Crystals of space group R3m that contain phosphorus and their calculated Poisson's ratio and density

Using the unnamed code with r2SCAN, we computed the Poisson's ratio and density of 7 crystals of space group R3m that contain phosphorus, and the table reports the results.

| crystal | Poisson's ratio | density (g/cm³) |
|---|---|---|
| In3BAs2P2 | 0.307 | 5.008 |
| K4CdAsP | 0.290 | 2.385 |
| AlIn3Sb3P | 0.278 | 5.127 |
| ZnAlPSe | 0.276 | 3.909 |
| GaIn3SbP3 | 0.276 | 4.939 |
| GaIn3As2P2 | 0.275 | 5.060 |
| Ga3InSbP3 | 0.250 | 4.739 |

No systematic connection between the Poisson's ratio and the density is apparent in these results. For ZnAlPSe and GaIn3As2P2, the Poisson's ratio is nearly the same, 0.276 and 0.275, whereas the density differs clearly, 3.909 g/cm³ compared with 5.060 g/cm³. The values of the density span a range between K4CdAsP, at 2.385 g/cm³, and AlIn3Sb3P, at 5.127 g/cm³.